**Computed surface energy, mean nearest-neighbour distance, electron affinity and ionisation energy of selected films with (11-20) faces that contain fluorine**

The surface energy, mean nearest-neighbour distance, electron affinity and ionisation energy of 8 films with (11-20) faces that contain fluorine were obtained from PBEsol calculations performed with the unnamed plane-wave code and are collected in the table.

```
crystal          crystal structure    film  surface energy (J/m²)  mean nearest-neighbour distance (Å)  electron affinity (eV)  ionisation energy (eV)
Ca2SF2(11-20)                P-3m1   9.7 Å                  0.754                                2.367                    1.52                     4.6
RbSrCO3F(11-20)              P-6m2  13.2 Å                  0.453                                1.837                    1.62                     5.4
KSrCO3F(11-20)               P-6m2  13.1 Å                  0.454                                1.820                    1.79                     5.5
KYF4(11-20)                   R-3m  10.1 Å                  0.437                                2.252                    1.14                     7.7
MnNiF6(11-20)                  R-3  12.4 Å                  0.911                                1.814                    7.92                     8.0
RbSbF6(11-20)                  R-3   3.9 Å                  0.077                                2.012                    3.90                     9.5
InF3(11-20)                   R-3c  10.8 Å                  0.703                                2.038                    6.64                     9.6
GaInF6(11-20)                  R-3  12.9 Å                  0.700                                1.896                    6.59                     9.7
```

A larger electron affinity is, in most cases, accompanied by a higher ionisation energy. RbSrCO3F(11-20) goes against this: its electron affinity is larger than that of KYF4(11-20) (1.62 eV against 1.14 eV), yet its ionisation energy is lower (5.4 eV against 7.7 eV). A further exception is observed for MnNiF6(11-20) and GaInF6(11-20): the electron affinity of MnNiF6(11-20) is larger (7.92 eV against 6.59 eV), but its ionisation energy is lower than that of GaInF6(11-20) (8.0 eV against 9.7 eV). Of all entries, MnNiF6(11-20) has the largest electron affinity and KYF4(11-20) the smallest, with 7.92 eV and 1.14 eV respectively.